# Calculated mean nearest-neighbour distance and surface energy of films that contain chromium

For 15 films that contain chromium, the table gives mean nearest-neighbour distance and surface energy. The values come from MACE-MPA-0 calculations that I run in MACE.

| crystal | crystal structure | film | mean nearest-neighbour distance (Å) | surface energy (J/m²) |
|---|---|---|---|---|
| TiCrSe2(10-10) | P-3m1 | 9.5 Å | 2.5638 | 0.51 |
| TiCrN2(110) | P4/mmm | 6.2 Å | 2.0241 | 1.13 |
| CrWSi2Ge2(010) | Amm2 | 9.1 Å | 2.5463 | 1.38 |
| LiCrRu2(110) | Heusler | 4.1 Å | 2.4437 | 1.73 |
| CrP(010) | Pnma | 7.5 Å | 2.2928 | 1.93 |
| CrWSi4(110) | C2/m | 11.6 Å | 2.4932 | 2.00 |
| HfNbCrN3(11-20) | P3m1 | 4.8 Å | 2.0738 | 2.24 |
| CrCoSi2(100) | P2_1 | 9.1 Å | 2.2695 | 2.39 |
| Ti2CrN3(10-10) | P-3m1 | 7.8 Å | 1.9517 | 2.44 |
| CrFeSi2(001) | P2_1 | 13.5 Å | 2.2955 | 2.57 |
| Cr2N(10-10) | P-31m | 12.3 Å | 1.9033 | 2.58 |
| TiCrAlC(10-10) | P-3m1 | 12.8 Å | 2.1492 | 2.66 |
| CrBe2(10-10) | P6_3/mmc | 10.9 Å | 2.1674 | 2.77 |
| Cr3B4(100) | Immm | 7.3 Å | 1.8970 | 3.42 |
| MnCrB8(100) | C2/m | 5.4 Å | 1.7381 | 3.47 |

MnCrB8(100) has the smallest mean nearest-neighbour distance, 1.7381 Å, and TiCrSe2(10-10) the largest, 2.5638 Å. As a rule, though not a strict one, a crystal with a larger mean nearest-neighbour distance has a lower surface energy. Against this tendency, CrFeSi2(001) has a larger mean nearest-neighbour distance than TiCrN2(110) (2.2955 Å against 2.0241 Å) and yet a higher surface energy (2.57 J/m² against 1.13 J/m²).